# Volume per atom, minimum optical phonon frequency and maximum zone-centre phonon frequency without LO shift of crystals of four elements: calculated values

This table holds calculated volume per atom, minimum optical phonon frequency and maximum zone-centre phonon frequency without LO shift for 11 crystals of four elements. The calculations used MACE-MPA-0 and were run in MACE 0.3.16. Mean atomic masses are taken from the formulas and are not calculated results.

| crystal | volume per atom (Å³) | mean atomic mass (u) | min. optical phonon at Γ (cm⁻¹) | max. phonon at Γ, no LO shift (cm⁻¹) |
|---|---|---|---|---|
| FeCo2Ni2Pt3 (P4mm) | 13.041 | 109.5 | 55.90 | 224 |
| BaCaCu2Se4 (P4/mmm) | 25.695 | 77.5 | 28.74 | 199 |
| HfCoNiSi2 (Cccm) | 13.574 | 70.5 | 71.55 | 479 |
| ZrHf2TiN4 (C2/m) | 11.377 | 69.0 | 95.57 | 511 |
| La2ZrS2N2 (P-6m2) | 20.665 | 65.9 | 12.15 | 316 |
| Ba2SrRuS6 (R-3) | 26.416 | 65.6 | −46.44 | 352 |
| SrLuGaO4 (I4mm) | 12.597 | 56.6 | −112.04 | 708 |
| MgCd2SnO4 (P4mm) | 14.665 | 54.0 | −142.13 | 583 |
| LaTi2AlO6 (Pmn2_1) | 11.226 | 35.8 | −152.60 | 606 |
| YAl2InO6 (R32) | 10.381 | 35.4 | −110.83 | 708 |
| Li4VCO6 (C2) | 10.263 | 15.6 | 11.10 | 1426 |

At the top of the maximum zone-centre phonon frequency without LO shift range is Li4VCO6 with 1426 cm⁻¹, and at the bottom is BaCaCu2Se4 with 199 cm⁻¹. Where the maximum zone-centre phonon frequency without LO shift is higher, the mean atomic mass is mostly lower. Against this trend, HfCoNiSi2 has a mean atomic mass of 70.5 u, which is higher than the 65.9 u of La2ZrS2N2, although its maximum zone-centre phonon frequency without LO shift of 479 cm⁻¹ is higher than the 316 cm⁻¹ of La2ZrS2N2. The 5 crystals that contain oxygen have a mean maximum zone-centre phonon frequency without LO shift of 806 cm⁻¹, the others a mean of 347 cm⁻¹. Where the table shows a negative frequency, I read it as an imaginary one. It tells me that the structure, as built, is not stable.